Computed density, Debye temperature and longitudinal speed of sound of crystals that contain boron

Here we list density, Debye temperature and longitudinal speed of sound for 11 crystals that contain boron. The calculations used PET-OMat-S and were run in UPET.

| crystal | density (g/cm³) | elastic Debye temperature (K) | longitudinal speed of sound (km/s) |
|---|---|---|---|
| Li4GaBSb2 (R-3m) | 4.2 | 224.49 | 3.59 |
| PdW2B2 (Immm) | 14.3 | 427.05 | 5.63 |
| Ga2MoB2 (Imm2) | 6.7 | 383.42 | 5.58 |
| Fe3NiB2 (Cmcm) | 7.7 | 630.77 | 7.14 |
| FePtB2 (Pmc2_1) | 12.0 | 358.67 | 4.93 |
| Ni2BC (Amm2) | 7.2 | 480.70 | 6.40 |
| AlInCo4B4 (Cmmm) | 7.2 | 496.26 | 6.32 |
| CoNiB2 (Pmn2_1) | 7.3 | 681.73 | 7.74 |
| Fe3NiB2 (Fmm2) | 7.6 | 612.95 | 6.98 |
| Zr2BC (R-3m) | 6.2 | 551.72 | 7.12 |
| CoNiB (Aem2) | 8.2 | 584.37 | 7.00 |

Crystals with a higher longitudinal speed of sound mostly have a higher Debye temperature as well. There are exceptions. Compare Zr2BC and Fe3NiB2 (Fmm2). Zr2BC has the higher longitudinal speed of sound, 7.12 km/s against 6.98 km/s. But its Debye temperature is lower, 551.72 K against 612.95 K. Among these crystals, the Debye temperature of CoNiB2 is highest, at 681.73 K. The Debye temperature of Li4GaBSb2 is lowest, at 224.49 K. The 5 crystals that contain nickel have a mean Debye temperature of 598.10 K. The others have a mean of 406.94 K.